Each of the 9 crystals of three elements in the table was calculated with GFN1-xTB in tblite, and the table gives the resulting volume per atom and density.

```
crystal    structure  volume per atom (Å³)  density (g/cm³)
B7P3N4           R3m                  8.44              3.2
Ga5AsP4          R3m                 22.77              4.0
ZnAg6Cl8       Fm-3m                 22.45              4.9
Ga7SbAs6         R3m                 24.81              5.1
SiGe5Sn2        Aem2                 25.65              5.1
In3As2P           C2                 27.51              5.3
Ge6SnPb         P3m1                 27.09              5.8
Si5Ge8Sn3         Cm                 24.67              4.5
B5As4P           R3m                 12.84              5.0
```

As a rule, though not without exceptions, the volume per atom is larger for crystals whose density is higher. A departure from this pattern is seen for B5As4P and Ga5AsP4. Their densities are 5.0 g/cm³ and 4.0 g/cm³, so B5As4P has the higher density, but the volumes per atom are 12.84 Å³ and 22.77 Å³, so the volume per atom of B5As4P is smaller. The density of a crystal follows from two quantities: the mean atomic mass and the volume per atom. Dividing the first, in u, by the second, in Å³, and multiplying by 1.6605 yields the density in g/cm³.